# Band gap and volume per atom of selected crystals of space group P-1 that contain oxygen

The table below lists band gap and volume per atom for 6 crystals of space group P-1 that contain oxygen, calculated with PBEsol in VASP.

\begin{tabular}{lrr}
\hline
crystal & band gap (eV) & volume per atom (Å³) \\
\hline
HfSi2GeO8 & 2.716 & 9.3 \\
ZrSi2GeO8 & 2.530 & 9.4 \\
TiSi2GeO8 & 1.704 & 8.9 \\
KLi3PbO4 & 1.616 & 12.3 \\
Sr3Cu2PbO6 & 0.000 & 14.4 \\
SrV2P4O14 & 0.000 & 12.2 \\
\hline
\end{tabular}

Crystals with a larger volume per atom tend to have a smaller band gap, though not without exceptions. HfSi2GeO8 goes against this: its volume per atom is larger than that of TiSi2GeO8 (9.3 Å³ against 8.9 Å³), yet its band gap is larger (2.716 eV against 1.704 eV). The volume per atom of KLi3PbO4 (12.3 Å³) is close to that of SrV2P4O14 (12.2 Å³). Their band gap values, 1.616 eV and 0.000 eV, are not. With PBEsol, band gaps are usually smaller than the measured values.